### Films with (11-20) faces: electron affinity, ionisation energy and band gap

This table lists 7 films with (11-20) faces with their electron affinity, ionisation energy and band gap. All values were calculated with PBE+D3 in VASP. These calculations start from structures that had already been relaxed with LDA.

| crystal | crystal structure | film | electron affinity (eV) | ionisation energy (eV) | band gap (eV) |
|---|---|---|---|---|---|
| Li3Sb(11-20) | P6_3/mmc | 4.6 Å | 2.570 | 3.42 | 0.85 |
| Ge3C(11-20) | P3m1 | 8.9 Å | 4.322 | 4.58 | 0.25 |
| Hg2TeS(11-20) | R3m | 8.7 Å | 4.352 | 5.06 | 0.71 |
| CdHgSeS(11-20) | R3m | 4.2 Å | 3.937 | 5.49 | 1.56 |
| ZnCdO2(11-20) | R3m | 10.0 Å | 4.853 | 5.56 | 0.71 |
| CsICl2(11-20) | R-3m | 12.0 Å | 3.514 | 5.71 | 2.19 |
| MgHgSe2(11-20) | P3m1 | 8.5 Å | 4.220 | 5.76 | 1.54 |

As a tendency, band gap drops as electron affinity grows. Entries with a larger electron affinity generally show a smaller band gap. One exception is CdHgSeS(11-20): its electron affinity is larger than that of Li3Sb(11-20) (3.937 eV against 2.570 eV), yet its band gap is larger, at 1.56 eV against 0.85 eV. The largest band gap in the table belongs to CsICl2(11-20), at 2.19 eV, and the smallest to Ge3C(11-20), at 0.25 eV.